**Crystals of space group Pca2_1 that contain nitrogen: lattice parameter c and mean nearest-neighbour distance**

For 7 crystals of space group Pca2_1 that contain nitrogen, the table gives the lattice parameter c and mean nearest-neighbour distance as PET-MAD-S 1.6 calculations in UPET yield them. The mean atomic mass does not come from the calculations but follows directly from the formula.

| crystal | c (Å) | mean nearest-neighbour distance (Å) | mean atomic mass (u) |
|---|---|---|---|
| ZnSnN2 | 5.476 | 2.022 | 53.03 |
| InAlN2 | 5.271 | 1.954 | 42.45 |
| GaAlN2 | 5.089 | 1.900 | 31.18 |
| NaGeNO | 5.035 | 1.893 | 31.41 |
| ScAlN2 | 4.746 | 1.943 | 24.99 |
| BeSiN2 | 4.680 | 1.702 | 16.28 |
| AlBN2 | 4.403 | 1.663 | 16.45 |

The lattice parameter c ranges from 4.403 Å for AlBN2 to 5.476 Å for ZnSnN2. Crystals with a larger lattice parameter c tend to have a higher mean atomic mass as well. One exception involves GaAlN2 and NaGeNO. Although GaAlN2 has the larger lattice parameter c, with 5.089 Å against 5.035 Å, its mean atomic mass of 31.18 u is lower than that of NaGeNO, 31.41 u.